Calculated density, band gap and volume per atom of crystals of space group P-4m2

Collected here are the density, band gap and volume per atom of 11 crystals of space group P-4m2, as obtained from RPBE+D3 calculations in GPAW 26.7.0.

| crystal | density (g/cm³) | band gap (eV) | volume per atom (Å³) |
|---|---|---|---|
| Mg2SeS | 2.74 | 3.06 | 24.175 |
| MgHgI4 | 4.80 | 1.88 | 42.208 |
| GaAlP2 | 3.16 | 1.72 | 20.855 |
| GaAlAs2 | 4.37 | 1.06 | 23.424 |
| GaInP2 | 4.36 | 0.93 | 23.474 |
| Cd2SeS | 5.14 | 0.92 | 27.142 |
| Al2SbAs | 3.95 | 0.81 | 26.323 |
| Cd2TeS | 5.31 | 0.64 | 30.034 |
| GaInSb2 | 5.46 | 0.00 | 32.549 |
| GaInAs2 | 5.28 | 0.00 | 26.285 |
| Hg2SeS | 7.53 | 0.00 | 28.224 |

On the whole, a larger volume per atom goes with a higher density in this table. For MgHgI4 and Hg2SeS the tendency does not hold. With 42.208 Å³, the volume per atom of MgHgI4 is larger than the 28.224 Å³ of Hg2SeS, yet its density, 4.80 g/cm³, is lower than 7.53 g/cm³. In terms of atomic quantities, the density equals the mean atomic mass divided by the volume per atom. A factor of 1.6605 turns u per Å³ into g/cm³. Of all the entries, MgHgI4 reaches the largest volume per atom and GaAlP2 the smallest volume per atom, at 42.208 Å³ and 20.855 Å³ respectively. Replacing one element by the next one down its group, as in GaInP2 23.474 Å³, GaInAs2 26.285 Å³, GaInSb2 32.549 Å³, raises the volume per atom at each step. The 3 crystals that contain aluminium have a mean volume per atom of 23.534 Å³, the others one of 29.261 Å³.